### Computed distance to the site's neighbours and change in volume per atom of germanium-doped crystals

Here are 9 germanium-doped crystals. For each one we give the distance to the site's neighbours and change in volume per atom, calculated with r2SCAN in the unnamed code.

| crystal | crystal structure | defect | mean distance to neighbours (Å) | change in volume (%) |
|---|---|---|---|---|
| GaInSb2 | R3m | Ge-doped, cell of 32 atoms | 2.7199 | −0.48 |
| Pd | fcc | Ge-doped, cell of 27 atoms | 2.7345 | −0.21 |
| Ir | fcc | Ge-doped, cell of 27 atoms | 2.7113 | 0.06 |
| Ga2In5As7 | R3m | Ge-doped, cell of 42 atoms | 2.5689 | 0.73 |
| InP | rock salt | Ge-doped, cell of 32 atoms | 2.8401 | 0.95 |
| MoN | P6_3/mmc | Ge-doped, cell of 32 atoms | 2.3421 | 1.32 |
| WSi2 | I4/mmm | Ge-doped, cell of 27 atoms | 2.6889 | 1.98 |
| B | R-3m | Ge-doped, cell of 48 atoms | 2.0079 | 3.28 |
| Nb2C | CdI2 type | Ge-doped, cell of 27 atoms | 2.4041 | 3.66 |

Crystals with a larger distance to the site's neighbours tend to have a smaller change in volume per atom. The tendency does not always hold. For Ge-doped InP the distance to the site's neighbours is 2.8401 Å, for Ge-doped GaInSb2 it is 2.7199 Å. The change in volume per atom of Ge-doped InP is 0.95 %, which is larger than the −0.48 % of Ge-doped GaInSb2. Among the crystals that contain indium, 3 in all, the mean change in volume per atom is 0.40 %. Among the others it is 1.68 %.